Collected here are 13 films that contain gallium together with their band gap and mean nearest-neighbour distance, as calculated in the unnamed code with PBE.

| crystal | crystal structure | film | band gap (eV) | mean nearest-neighbour distance (Å) |
|---|---|---|---|---|
| SrZrGa2Ag2(100) | Imm2 | 8.6 Å | 0.00 | 2.7391 |
| GaNi2As(100) | Pmn2_1 | 10.4 Å | 0.00 | 2.3432 |
| Al2Ga3SbAs4(010) | Imm2 | 6.2 Å | 0.00 | 2.5008 |
| Ti2AlGa(110) | Pmmm | 9.3 Å | 0.00 | 2.7742 |
| GaIn5Pt3(100) | I-4m2 | 9.1 Å | 0.00 | 2.6955 |
| ZrGa3(100) | I4/mmm | 6.0 Å | 0.00 | 2.7403 |
| Ga3InSb4(11-20) | R3m | 11.2 Å | 0.45 | 2.7007 |
| Ga4SbAsP2(11-20) | R3m | 8.1 Å | 1.05 | 2.4180 |
| GaIn2Sb2As(010) | Cm | 4.5 Å | 1.16 | 2.5923 |
| Ga3InN4(010) | Cm | 6.6 Å | 1.17 | 1.9274 |
| Ga2S3(11-20) | R-3c | 6.2 Å | 1.20 | 2.3140 |
| GaInO3(0001) | R-3 | 19.1 Å | 1.54 | 2.0089 |
| GaP(10-10) | wurtzite | 6.7 Å | 1.56 | 2.3218 |

The mean nearest-neighbour distance and the band gap largely run against each other: a larger mean nearest-neighbour distance usually comes with a smaller band gap. Not every pair fits, however. Compared with GaNi2As(100), Ga3InSb4(11-20) has the larger mean nearest-neighbour distance, 2.7007 Å against 2.3432 Å, and still its band gap of 0.45 eV is larger than the 0.00 eV of GaNi2As(100). The largest mean nearest-neighbour distance belongs to Ti2AlGa(110) (2.7742 Å) and the smallest to Ga3InN4(010) (1.9274 Å).